Maximum atomic spin moment and work function for single layers

The table lists maximum atomic spin moment and work function for 16 single layers, calculated with PBE in CP2K.

\begin{tabular}{lrr}
\hline
crystal & max. spin moment of an atom (μB) & work function (eV) \\
\hline
MnTe & 2.0 & 4.23 \\
CoSe & 0.4 & 4.24 \\
NiBiSbTe4 & 0.9 & 4.24 \\
MnSe & 1.7 & 4.54 \\
CrTe2 & 3.2 & 4.58 \\
CrPTe4 & 3.3 & 4.85 \\
NiPSe3 & 1.1 & 4.88 \\
MnSbSe3 & 3.5 & 4.91 \\
MnPSe3 & 4.7 & 5.15 \\
V2PtSnSe4S4 & 1.5 & 5.66 \\
VSnSe2S2 & 1.3 & 5.76 \\
VCl3 & 2.2 & 5.95 \\
HfVS4 & 1.3 & 5.96 \\
CrS2 & 2.7 & 6.16 \\
NbVS4 & 1.4 & 6.17 \\
VSnS4 & 1.1 & 6.29 \\
\hline
\end{tabular}

Of all entries, MnPSe3 has the largest maximum atomic spin moment (4.7 μB) and CoSe the smallest (0.4 μB). No clear link between maximum atomic spin moment and work function appears here. The 3 entries that contain chromium average 3.1 μB in maximum atomic spin moment, against 1.8 μB for all other entries.